The table below lists the band gap and volume per atom of 17 crystals that contain lead, all calculated with revPBE in SIESTA. Keep in mind that volumes from revPBE usually come out slightly larger than measured, which makes the densities slightly too low.

| crystal | band gap (eV) | volume per atom (Å³) |
|---|---|---|
| GeSnPb2 (P3m1) | 0.00 | 38.377 |
| SnPbTeS (R3m) | 0.52 | 31.436 |
| PbS (P6_3mc) | 0.67 | 29.344 |
| Zn2PbBi (Pm) | 0.00 | 25.095 |
| Ca3PbO (Pm-3m) | 0.00 | 23.765 |
| Ge3Pb3C2 (R3m) | 0.00 | 23.177 |
| SnPbO3 (R32) | 1.23 | 16.035 |
| Ni2AuPb (Heusler) | 0.00 | 15.844 |
| ZrSnPb2O6 (P4/mmm) | 1.82 | 14.809 |
| PbTiO3 (R32) | 0.67 | 14.264 |
| TiSnPb2O6 (P4/mmm) | 1.66 | 13.653 |
| SrTiSnPbO6 (F-43m) | 2.57 | 13.483 |
| Ti2SnPb3O9 (Cmmm) | 2.38 | 13.394 |
| PbTiO3 (R3m) | 2.57 | 13.268 |
| PbTiO3 (cubic perovskite) | 1.68 | 12.794 |
| SrTi2PbO6 (P4/mmm) | 1.61 | 12.610 |
| CaTi2PbO6 (P4/mmm) | 1.84 | 12.345 |

- One trend stands out: when the band gap is larger, the volume per atom is in most cases smaller.
- Looking closely, PbS and Ni2AuPb do not fit the pattern. The band gap is 0.67 eV for PbS and 0.00 eV for Ni2AuPb, while the volume per atom is 29.344 Å³ for PbS and 15.844 Å³ for Ni2AuPb, so the volume per atom of PbS is larger.
- Likewise, comparing SrTiSnPbO6 and SrTi2PbO6 shows that the tendency does not always hold. The band gap is larger for SrTiSnPbO6 (2.57 eV) than for SrTi2PbO6 (1.61 eV), but the volume per atom is larger for SrTiSnPbO6 (13.483 Å³) than for SrTi2PbO6 (12.610 Å³).
- The 11 crystals that contain oxygen have a mean band gap of 1.64 eV. For the others, the mean is 0.20 eV.